All values in the table below are results of calculations with PBE in CP2K. They give the substitution energy and gap between filled and empty levels of 10 point defects in crystals that contain strontium.

\begin{tabular}{lrrrr}
\hline
crystal & crystal structure & defect & substitution energy (eV) & gap between filled and empty levels (eV) \\
\hline
SrSnO3 & cubic perovskite & Bi-doped, cell of 40 atoms & 2.35 & 0.0 \\
SrCl2 & Pnnm & Br-doped, cell of 24 atoms & 0.45 & 4.9 \\
Sr2PH & P3m1 & Ca-doped, cell of 36 atoms & 0.17 & 1.7 \\
Sr2HfTiO6 & I4/m & P-doped, cell of 40 atoms & 7.33 & 0.6 \\
SrHfCO & R3m & P-doped, cell of 28 atoms & 4.89 & 0.0 \\
SrTiO3 & cubic perovskite & Ag-doped, cell of 40 atoms & 7.51 & 0.0 \\
Ba2SrTi3O9 & Cm & Zr-doped, cell of 30 atoms & -0.75 & 2.3 \\
Ba3SrNb2O9 & P-3m1 & Ta-doped, cell of 30 atoms & -1.19 & 3.0 \\
Sr3PbO & Pm-3m & Cl-doped, cell of 35 atoms & 2.85 & 0.0 \\
SrMg2FeH8 & P-3m1 & Bi-doped, cell of 36 atoms & 3.89 & 0.0 \\
\hline
\end{tabular}

A larger gap between filled and empty levels goes, as a rule, with a lower substitution energy. A counterexample is provided by P-doped Sr2HfTiO6 and Bi-doped SrSnO3. The gap between filled and empty levels is 0.6 eV for P-doped Sr2HfTiO6 and 0.0 eV for Bi-doped SrSnO3, so that of P-doped Sr2HfTiO6 is larger. The substitution energy is 7.33 eV for P-doped Sr2HfTiO6 and 2.35 eV for Bi-doped SrSnO3, so that of P-doped Sr2HfTiO6 is higher. A further exception is Br-doped SrCl2, whose gap between filled and empty levels of 4.9 eV is larger than the 2.3 eV of Zr-doped Ba2SrTi3O9, while its substitution energy of 0.45 eV is higher than that of Zr-doped Ba2SrTi3O9 (-0.75 eV).